## The effective electron mass and formation energy of crystals that contain phosphorus

In the table that follows, 12 crystals that contain phosphorus are listed together with their effective electron mass and formation energy, as calculated with r2SCAN in VASP 6.6.1. The mean atomic mass is included for comparison. It is obtained from the formula rather than from the calculations.

| crystal | electron mass (mₑ) | mean atomic mass (u) | formation energy (eV/atom) |
|---|---|---|---|
| B7P2N5 (I-4m2) | 0.89 | 14.83 | -0.67 |
| Na3PO4 (Pnma) | 0.53 | 20.49 | -2.41 |
| GaPO4 (P3_121) | 0.50 | 27.45 | -2.35 |
| ZnP2C (I-42d) | 0.61 | 34.83 | 0.42 |
| FeP2 (Pnnm) | 1.27 | 39.26 | -0.43 |
| B2SbP (R3m) | 0.31 | 43.59 | 0.09 |
| YAlP2 (P3m1) | 0.57 | 44.46 | -0.88 |
| LiPSe2 (Cc) | 0.40 | 48.96 | -0.60 |
| Sr3P4 (Fdd2) | 0.75 | 55.25 | -1.14 |
| Ag5PS4Cl2 (Amm2) | 0.26 | 64.12 | -0.41 |
| InP (wurtzite) | 0.08 | 72.90 | -0.37 |
| Cd3P2 (Ia-3) | 0.05 | 79.84 | -0.12 |

Crystals with a larger effective electron mass tend to have a lower mean atomic mass. An exception is provided by Sr3P4 and GaPO4. The effective electron mass is larger for Sr3P4, at 0.75 mₑ compared with 0.50 mₑ, yet the mean atomic mass of Sr3P4 is higher, at 55.25 u compared with 27.45 u.